Results for point defects in crystals that contain nickel: maximum shift of a host atom, defect formation energy and outward shift of the neighbours

Below are maximum shift of a host atom, defect formation energy and outward shift of the neighbours of 17 point defects in crystals that contain nickel. All values come from MACE-MPA-0 calculations run in MACE.

| crystal | crystal structure | defect | max. shift of a host atom (Å) | defect formation energy (eV) | mean outward shift of neighbours (Å) |
|---|---|---|---|---|---|
| SrTiNi2Sb2 | R3m | Ni-on-Sb antisite (4-fold site), cell of 24 atoms | 0.12 | 2.51 | -0.1 |
| Li2InNi | F-43m | Ni-on-Li antisite (next to 4 In and 4 Li), cell of 32 atoms | 0.07 | 0.32 | 0.0 |
| NiPtSiGe | Pm | Ge vacancy (8-fold site), cell of 31 atoms | 0.17 | 1.07 | 0.0 |
| Ni3Pd2PtSi3 | Amm2 | Pd vacancy, cell of 35 atoms | 0.12 | 1.49 | 0.0 |
| Al5NiCu | R3m | Al vacancy (site 3 of 5), cell of 27 atoms | 0.05 | 0.76 | 0.0 |
| Al2NiRu | P4/mmm | Al vacancy, cell of 31 atoms | 0.05 | 3.35 | 0.0 |
| FeNiB | Ima2 | B vacancy, cell of 23 atoms | 0.04 | 1.11 | 0.0 |
| NiCu7 | Fm-3m | Ni vacancy, cell of 31 atoms | 0.01 | 1.16 | 0.0 |
| YNi2Si2 | I4/mmm | Y vacancy, cell of 24 atoms | 0.02 | 4.42 | 0.0 |
| BaNiRuAs2 | I-4m2 | Ba vacancy, cell of 24 atoms | 0.16 | 2.43 | 0.0 |
| Ni3Si | P4/mmm | Si vacancy, +2% biaxial strain in the (001) plane, cell of 31 atoms | 0.05 | 3.11 | 0.0 |
| Ni20Sn3B6 | Fm-3m | B vacancy, cell of 28 atoms | 0.03 | 1.82 | 0.0 |
| Ni3N | P6_322 | Ni vacancy, cell of 23 atoms | 0.07 | 0.74 | 0.0 |
| Al5Ni | Cmmm | Al-on-Ni antisite, cell of 36 atoms | 0.13 | 0.15 | 0.1 |
| Ni2Pt2Si3Ge | Pm | Si vacancy (next to 4 Ni and 1 Pt), cell of 31 atoms | 0.16 | 1.36 | 0.1 |
| Cd3Ni3Au2 | Pmmm | Au vacancy (next to 4 Cd and 8 Ni), cell of 31 atoms | 0.71 | 1.00 | 0.1 |
| ScNiSb | half-Heusler | Sb vacancy, cell of 47 atoms | 0.12 | 4.52 | 0.1 |

This table shows no consistent relation between the defect formation energy and the maximum shift of a host atom. For each defect: neutral charge, atoms added or removed via the pure elements.